## Calculated band gap, mean nearest-neighbour distance and formation energy of crystals that contain lanthanum

For 10 crystals that contain lanthanum, VASP calculations at the rSCAN level give the band gap, mean nearest-neighbour distance and formation energy shown below.

```
crystal      structure  band gap (eV)  mean nearest-neighbour distance (Å)  formation energy (eV/atom)
LiLaAg2         P4/mmm            0.0                                3.125                      −0.103
LaPb3       Cu3Au type            0.0                                3.497                      −0.543
LaSnPb2         P4/mmm            0.0                                3.464                      −0.545
LaAl2      cubic Laves            0.0                                3.039                      −0.557
La2Be3As4        P-6m2            0.0                                2.379                      −0.753
NaLaTi2O6        Fm-3m            2.2                                2.099                      −3.352
NaLaZr2O6        Fm-3m            3.1                                2.228                      −3.394
LaYAl2O6        P4/mmm            3.7                                2.006                      −3.649
La2ScAlO6          R-3            4.9                                2.028                      −3.779
LaLuO3            P3m1            4.6                                2.262                      −3.825
```

For the 5 crystals that contain oxygen, the mean band gap comes to 3.7 eV. The remaining crystals give 0.0 eV. Crystals with a higher formation energy mostly have a smaller band gap. La2ScAlO6 and LaLuO3 break the pattern. The formation energy of La2ScAlO6 is higher (−3.779 eV/atom against −3.825 eV/atom), but its band gap is larger (4.9 eV against 4.6 eV).